The gap between filled and empty levels, maximum atomic spin moment and change in volume per atom in this table came from PBEsol calculations run in VASP, one for each of the 8 point defects in crystals that contain oxygen.

```
crystal    crystal structure                      defect  gap between filled and empty levels (eV)  max. spin moment of an atom (μB)  change in volume (%)
CuCrO2                  C2/m  Pb-doped, cell of 32 atoms                                     0.167                             2.709                  7.19
K3NaCr2O8              P-3m1                    4.17% Br                                     0.000                             0.793                  3.94
Si3GeO8                 Cmmm  Ag-doped, cell of 48 atoms                                     0.331                             0.382                  3.04
MnN2O6                  Pa-3  Ag-doped, cell of 36 atoms                                     0.000                             4.273                  1.37
ZrTiPb2O6               I4mm                     8.33% N                                     0.000                             0.427                  0.78
MgCd3O4                 Amm2  Ag-doped, cell of 32 atoms                                     0.069                             0.303                  0.60
WSnO4                  P2_13  In-doped, cell of 24 atoms                                     0.433                             0.405                 -1.13
SiO2                  P6_322   B-doped, cell of 36 atoms                                     0.000                             0.195                 -3.68
```

The gaps between filled and empty levels and maximum atomic spin moments in the table did not line up in any clear way.